## Results: density of states near the Fermi level, work function and maximum atomic spin moment for films that contain nickel

Below are the density of states near the Fermi level, work function and maximum atomic spin moment for 13 films that contain nickel. All values are my own calculations, done with r2SCAN in VASP. I did not relax the structures with the method used for these numbers. They were relaxed with PBEsol first.

| crystal | crystal structure | film | DOS within 0.2 eV of the Fermi level (states/eV per atom) | work function (eV) | max. spin moment of an atom (μB) |
|---|---|---|---|---|---|
| Fe3Ni(111) | Cu3Au type | 6.0 Å | 1.010 | 5.06 | 3.0 |
| MnFe2Ni3(110) | Pmmm | 8.1 Å | 0.689 | 4.78 | 3.8 |
| CoNi2(0001) | CdI2 type | 6.0 Å | 0.876 | 4.70 | 1.9 |
| NiPd(001) | C2/m | 8.6 Å | 0.853 | 4.70 | 1.0 |
| FeNi(11-20) | WC type | 4.9 Å | 0.639 | 4.23 | 3.1 |
| MnNiSb(110) | half-Heusler | 8.2 Å | 0.365 | 4.47 | 4.0 |
| NiPt(11-20) | WC type | 9.4 Å | 0.884 | 4.80 | 1.1 |
| FeNiPt(11-20) | P3m1 | 6.6 Å | 0.743 | 4.57 | 3.2 |
| Fe5Ni2(100) | C2/m | 12.2 Å | 0.800 | 4.55 | 2.9 |
| CoNiPt(110) | I4mm | 7.4 Å | 1.021 | 5.02 | 2.2 |
| MnNi2Sb(110) | Heusler | 8.4 Å | 0.561 | 4.38 | 4.1 |
| FeNi3(100) | Pmmn | 8.0 Å | 0.794 | 5.05 | 3.2 |
| Fe3Ni2(10-11) | R-3m | 9.9 Å | 1.004 | 4.41 | 3.1 |

I get the highest density of states near the Fermi level for CoNiPt(110), at 1.021 states/eV per atom, and the lowest density of states near the Fermi level for MnNiSb(110), at 0.365 states/eV per atom. As a rule in this table, a larger maximum atomic spin moment goes together with a lower density of states near the Fermi level. One pair that does not fit is Fe3Ni(111) (maximum atomic spin moment 3.0 μB, density of states near the Fermi level 1.010 states/eV per atom) and NiPd(001) (maximum atomic spin moment 1.0 μB, density of states near the Fermi level 0.853 states/eV per atom). The maximum atomic spin moment of Fe3Ni(111) is larger, and still its density of states near the Fermi level is higher.